# Computed values of volume per atom, formation energy and density for crystals that contain silicon

The table below lists the volume per atom, formation energy and density of 13 crystals that contain silicon, as calculated with rev-vdW-DF2 in Quantum ESPRESSO. Unlike the other columns, the mean atomic mass is determined by the formula alone and was not calculated.

```
crystal     structure  volume per atom (Å³)  formation energy (eV/atom)  density (g/cm³)  mean atomic mass (u)
HfSiC2          P-6m2                 13.06                        0.37            7.329                 57.65
SiGe2PbTe5       P3m1                 28.91                       -0.07            6.500                113.17
SiSbTe3           R-3                 32.28                       -0.10            5.481                106.53
SiSbTe2S           P1                 29.68                       -0.22            4.891                 87.42
SiGe2C           P3m1                 16.76                        0.56            4.591                 46.34
Si2SnC            R3m                 17.10                        0.24            4.536                 46.72
TiSiC2          P-6m2                 11.45                        0.20            3.626                 24.99
Si6GeC5          P3m1                 12.28                       -0.08            3.394                 25.10
AlSiSe           R-3m                 23.68                       -0.51            3.133                 44.68
MoSiH4N2         Amm2                 10.93                        0.06            2.965                 19.51
SiP               R3m                 20.45                       -0.14            2.397                 29.53
SiC          P6_3/mmc                 14.55                        0.26            2.288                 20.05
AlSiS            R-3m                 21.61                       -0.67            2.232                 29.04
```

A higher mean atomic mass is usually accompanied by a larger volume per atom in this table. Not every crystal fits. HfSiC2 has a higher mean atomic mass than AlSiS (57.65 u against 29.04 u), but a smaller volume per atom (13.06 Å³ against 21.61 Å³). The 3 crystals that contain tellurium have a mean volume per atom of 30.29 Å³, compared with 16.19 Å³ for the others. The extremes of the volume per atom in this set are SiSbTe3, at 32.28 Å³, and MoSiH4N2, at 10.93 Å³, the former being the largest and the latter the smallest.